Overview of the calculated Debye temperature and effective electron mass of crystals that contain tin

For 12 crystals that contain tin, the Debye temperature and effective electron mass were calculated with PBE using CP2K 2026.2, and the results are given in the table. The mean atomic mass is not a result of the calculations but follows directly from the chemical formula.

```
crystal             structure  elastic Debye temperature (K)  electron mass (mₑ)  mean atomic mass (u)
SnC7                    P-43m                           1053                 0.5                  25.3
SiGe2SnO8                Pmmm                            688                 0.2                  35.0
HfSi2SnO8               I-4m2                            580                 0.4                  40.1
GeSnO4                  F-43m                            293                 0.3                  42.6
HfSiGeSnO8               Cmm2                            612                 0.3                  43.8
HfSiGeSnO8               Pmmm                            586                 0.3                  43.8
BaSrTiSnO6               Pmm2                            503                 0.5                  48.8
SnO2                     Pbcn                            482                 0.1                  50.2
Cd2SnF6                  Cmmm                            257                 0.6                  50.8
Ba4TiSn3O12             Im-3m                            504                 0.3                  57.3
SnC               zinc blende                            467                 0.3                  65.4
SnPbO3       cubic perovskite                            412                 0.2                  74.8
```

The highest Debye temperature in the table is found for SnC7 (1053 K), and the lowest Debye temperature for Cd2SnF6 (257 K). Crystals with a higher mean atomic mass tend to have a lower Debye temperature. One deviation is seen for Ba4TiSn3O12 compared with GeSnO4: the mean atomic mass is higher for Ba4TiSn3O12 (57.3 u) than for GeSnO4 (42.6 u), whereas the Debye temperature of Ba4TiSn3O12 (504 K) is higher than that of GeSnO4 (293 K).

The synthesizability of these crystals is not addressed by calculations of this kind, and some are known only on paper.